Calculated surface energy and band gap of films that contain antimony

I used the unnamed code with r2SCAN to calculate the surface energy and band gap of 9 films that contain antimony. The table collects the results.

| crystal | crystal structure | film | surface energy (J/m²) | band gap (eV) |
|---|---|---|---|---|
| GaHgSbTe(11-20) | R3m | 6.6 Å | 0.32 | 0.5 |
| SrCu2Sb2(100) | P4/nmm | 6.8 Å | 0.64 | 0.0 |
| In5Sb2AsP2(11-20) | R3m | 6.5 Å | 0.53 | 0.7 |
| Ga2BSbAs2(11-20) | P3m1 | 9.7 Å | 0.74 | 0.8 |
| RbSbF6(11-20) | R-3 | 15.5 Å | 0.12 | 6.2 |
| YPtSb(110) | half-Heusler | 11.5 Å | 1.24 | 0.0 |
| Hf2InPt2Sb(110) | I-42d | 6.7 Å | 1.85 | 0.0 |
| RhSb2(001) | P2_1/c | 6.0 Å | 0.72 | 0.0 |
| Ga2SbAs(11-20) | P3m1 | 4.2 Å | 0.43 | 1.8 |

In most pairs of crystals, the one with the higher surface energy has the smaller band gap. One deviation concerns Ga2BSbAs2(11-20) and GaHgSbTe(11-20): with 0.74 J/m² against 0.32 J/m², Ga2BSbAs2(11-20) has the higher surface energy, yet its band gap, 0.8 eV, is larger than the 0.5 eV of GaHgSbTe(11-20). Of the crystals listed, Hf2InPt2Sb(110) has the highest surface energy (1.85 J/m²) and RbSbF6(11-20) the lowest surface energy (0.12 J/m²).